Crystals of four elements, calculated mean nearest-neighbour distance, effective hole mass and density

This table covers 14 crystals of four elements. Listed are mean nearest-neighbour distance, effective hole mass and density, calculated at the PBE+D3(BJ) level with GPAW. The mean atomic mass is not a calculated result. It follows from the formula. Some of these crystals exist only on paper. Calculations of this kind cannot show whether all of them can be made.

```
crystal,structure,mean nearest-neighbour distance (Å),hole mass (mₑ),density (g/cm³),mean atomic mass (u)
Bi3SbTe3Se3,Pm,2.9159,0.1,7.522,137
GaInTeSe,Cm,2.6186,0.1,5.514,98
AlGaTeSe,P3m1,2.5333,0.2,4.612,76
ZrHf3Se4S4,P3m1,2.5843,0.3,6.451,89
ZrTiI2N2,Pmm2,2.3351,0.3,5.269,70
Ga7InSe4S4,Cm,2.4177,0.3,4.564,65
AlInSeS,Pm,2.4767,0.4,4.162,63
HfPtSe2S2,P2/m,2.4915,0.5,7.696,99
ZrSnSe3S,P3m1,2.6566,0.5,5.456,80
MgZn2CdO4,Amm2,1.9974,0.5,5.054,41
Mo2TeSeS2,Cm,2.4746,0.8,6.651,77
AlCuI3Br,Cm,2.6540,0.9,5.191,92
W3MoTe2Se6,P3m1,2.5660,1.0,9.161,115
ZnCd2SnO4,Pmm2,2.0681,4.1,6.288,59
```

Of all entries, Bi3SbTe3Se3 shows the largest mean nearest-neighbour distance and MgZn2CdO4 the smallest: 2.9159 Å against 1.9974 Å. Crystals with a higher mean atomic mass mostly have a larger mean nearest-neighbour distance as well. HfPtSe2S2 and ZrSnSe3S do not fit this pattern. Mean atomic mass is higher for HfPtSe2S2 (99 u against 80 u), while its mean nearest-neighbour distance is smaller (2.4915 Å against 2.6566 Å).